Calculated volume per atom and density of states near the Fermi level for crystals that contain molybdenum

Below you will find 11 crystals that contain molybdenum. Their volume per atom and density of states near the Fermi level were calculated with SOGGA11, and VASP was the program used. Only the mean atomic mass is not calculated here. It is simply derived from the formula of each crystal.

| crystal | volume per atom (Å³) | mean atomic mass (u) | DOS within 0.2 eV of the Fermi level (states/eV per atom) |
|---|---|---|---|
| Mo3P2 (P4/mbm) | 14.348 | 70 | 0.8 |
| Ga2Mo3 (P4/mbm) | 15.485 | 85 | 0.8 |
| Ti3MoN4 (P-6m2) | 9.752 | 37 | 0.7 |
| VMo7 (P4/mmm) | 15.330 | 90 | 0.6 |
| Al2RuMo5 (P-4m2) | 14.935 | 79 | 0.6 |
| TaMo7 (P4/mmm) | 15.856 | 107 | 0.5 |
| W3MoN4 (P-6m2) | 10.076 | 88 | 0.5 |
| Al2WMo5 (P-4m2) | 15.213 | 90 | 0.5 |
| VAl2Mo5 (P-4m2) | 14.988 | 73 | 0.4 |
| Ta3MoN4 (P-6m2) | 10.572 | 87 | 0.4 |
| V3MoN4 (P-6m2) | 8.970 | 38 | 0.3 |

Next, compare volume per atom and mean atomic mass. In this table, a larger volume per atom usually goes along with a higher mean atomic mass. Exceptions do occur, such as VAl2Mo5 compared with W3MoN4. With 14.988 Å³ against 10.076 Å³, VAl2Mo5 has the larger volume per atom, but its mean atomic mass (73 u) is lower than that of W3MoN4 (88 u).